Crystals of space group Cmm2: density, effective electron mass, volume per atom and band gap

For 7 crystals of space group Cmm2, the table gives the density, effective electron mass, volume per atom and band gap as calculated with PBEsol in VASP. These results say nothing about whether every crystal here can actually be made. Some exist only on paper.

| crystal | density (g/cm³) | electron mass (mₑ) | volume per atom (Å³) | band gap (eV) |
|---|---|---|---|---|
| Ca3CdI2N2 | 3.84 | 0.41 | 27.805 | 0.50 |
| Sc3Al3Ga2P8 | 2.82 | 0.35 | 22.203 | 0.77 |
| Ge2SnCO8 | 5.78 | 0.19 | 9.676 | 0.78 |
| Ga2AsP | 4.78 | 0.07 | 21.317 | 1.07 |
| Ba2CaTi3O9 | 5.36 | 0.60 | 12.442 | 1.87 |
| ZnCdB4H16 | 2.13 | 0.41 | 8.418 | 3.62 |
| MgCdB4H16 | 1.70 | 0.55 | 8.724 | 4.40 |

As a rule, where the band gap is larger, the volume per atom is smaller. Compare Ga2AsP with Ge2SnCO8: Ga2AsP has the larger band gap, 1.07 eV against 0.78 eV, while its volume per atom of 21.317 Å³ is larger than the 9.676 Å³ of Ge2SnCO8. Sc3Al3Ga2P8 and Ge2SnCO8 show that a similar band gap (0.77 eV and 0.78 eV) can go with clearly different volumes per atom (22.203 Å³ and 9.676 Å³). At the top of the range for band gap stands MgCdB4H16 with 4.40 eV. At the bottom stands Ca3CdI2N2 with 0.50 eV. Averaging the band gap gives 2.84 eV over the 3 crystals that contain cadmium and 1.12 eV over the others.